Calculated values of elastic constant C13, Debye temperature and longitudinal speed of sound across crystals that contain zinc

We report the elastic constant C13, Debye temperature and longitudinal speed of sound of 12 crystals that contain zinc. Every value results from a calculation with PBEsol in Quantum ESPRESSO 7.5.

```
crystal	structure	C13 (GPa)	elastic Debye temperature (K)	longitudinal speed of sound (km/s)
Mg3ZnO4	R-3m	80	749	8.23
ZnGeN2	R3m	86	535	6.71
CaZnO2	R-3m	57	427	6.32
ZnO	P4_2/mnm	120	354	5.70
ZnAlSbS	R3m	34	296	4.73
ZnNiPt2	P4/mmm	194	314	4.55
Zn2Cd2SeS3	P3m1	45	253	4.43
Zn2TeS	P-4m2	50	270	4.39
MgZn5Se6	P3m1	37	262	4.35
Zn4Te2SeS	P3m1	34	251	4.11
ZnCdTeSe	R3m	34	194	3.56
MgZnCdTe3	P3m1	29	182	3.50
```

With 194 GPa, ZnNiPt2 reaches the highest elastic constant C13 of the set. MgZnCdTe3 marks the other end with 29 GPa. A higher elastic constant C13 mostly goes with a higher Debye temperature in this set. One exception is ZnNiPt2: its elastic constant C13 is higher than that of Mg3ZnO4 (194 GPa against 80 GPa), yet its Debye temperature is lower (314 K against 749 K). Averaged over the 4 crystals that contain tellurium, the elastic constant C13 is 37 GPa. The other crystals give a mean of 82 GPa.